### Table of calculated minimum direct gap, formation energy and effective electron mass: crystals that contain zirconium

The table collects the calculated minimum direct gap, formation energy and effective electron mass of 8 crystals that contain zirconium, obtained with PBE as implemented in Quantum ESPRESSO 7.5. The mean atomic mass is not a result of the calculations but follows directly from the chemical formula. It should be kept in mind that such calculations do not establish whether each of these crystals can be synthesized. Some are known only as computed structures.

| crystal | minimum direct gap (eV) | formation energy (eV/atom) | mean atomic mass (u) | electron mass (mₑ) |
|---|---|---|---|---|
| Mg4ZrN4 (P-43m) | 2.795 | -0.737 | 27.16 | 0.40 |
| Mg2ZrTiS6 (R3) | 1.395 | -1.378 | 38.01 | 1.38 |
| ZrHfGe2O8 (P2) | 3.389 | -2.413 | 45.25 | 0.64 |
| Zr2SiPbO8 (I-4) | 2.094 | -2.538 | 45.48 | 0.85 |
| ZrHfSi2O8 (P2) | 4.064 | -2.874 | 37.82 | 1.65 |
| Zr2HfSiO8 (Cmm2) | 2.586 | -3.094 | 43.08 | 0.99 |
| ZrHfO4 (I4_1/a) | 4.426 | -3.406 | 55.62 | 0.87 |
| Zr3HfO8 (P1) | 3.759 | -3.464 | 48.35 | 1.64 |

- The formation energy is highest for Mg4ZrN4 (-0.737 eV/atom) and lowest for Zr3HfO8 (-3.464 eV/atom).
- An inverse relation between mean atomic mass and formation energy is seen: the crystals with a higher mean atomic mass mostly show a lower formation energy.
- An exception to this tendency is provided by ZrHfGe2O8 and ZrHfSi2O8: ZrHfGe2O8 has the higher mean atomic mass of the two (45.25 u against 37.82 u), yet its formation energy (-2.413 eV/atom) is higher than that of ZrHfSi2O8 (-2.874 eV/atom).
- The crystals Mg2ZrTiS6 and ZrHfSi2O8 have nearly the same mean atomic mass (38.01 u and 37.82 u) but clearly different formation energies (-1.378 eV/atom and -2.874 eV/atom).
- A mean formation energy of -3.050 eV/atom is obtained for the 5 crystals that contain hafnium, and one of -1.551 eV/atom for the rest.